**Summary of elastic constant C33, elastic constant C11, elastic constant C44 and mean nearest-neighbour distance across crystals of space group P6_3mc**

The table lists elastic constant C33, elastic constant C11, elastic constant C44 and mean nearest-neighbour distance for 12 crystals of space group P6_3mc, calculated with MACE-MPA-0 in MACE.

```
crystal,C33 (GPa),C11 (GPa),C44 (GPa),mean nearest-neighbour distance (Å)
NbCrAlC,285,299,113,2.2022
ZrSiC2,221,203,23,1.9703
ZnS,132,115,26,2.3593
AlInCO,305,271,45,2.0079
CrAlMoC,340,296,104,2.1727
VAlC2,221,332,70,1.9140
ZrAlWC,233,262,98,2.3225
Mg2HgS3,91,79,15,2.4894
Be2HgS3,168,103,30,2.1667
SrIn2SbP,60,64,22,2.8644
TiMoSiC,193,331,108,2.2197
ZnHg3S4,93,74,15,2.4466
```

The mean nearest-neighbour distance spans 1.9140 Å (VAlC2) to 2.8644 Å (SrIn2SbP). The elastic constant C33 tends to fall as the mean nearest-neighbour distance rises, with some exceptions. Not every pair follows this. For CrAlMoC the mean nearest-neighbour distance is 2.1727 Å, for VAlC2 it is 1.9140 Å, yet the elastic constant C33 of CrAlMoC, at 340 GPa, is higher than the 221 GPa of VAlC2. Likewise, ZrAlWC has a larger mean nearest-neighbour distance than Be2HgS3 (2.3225 Å against 2.1667 Å) while its elastic constant C33 (233 GPa) is higher than that of Be2HgS3 (168 GPa). The mean nearest-neighbour distance of CrAlMoC is 2.1727 Å, that of Be2HgS3 is 2.1667 Å, nearly the same. The elastic constant C33 is 340 GPa for CrAlMoC but 168 GPa for Be2HgS3.

Whether every crystal here can actually be made is not settled by calculations of this kind. Some are known only on paper.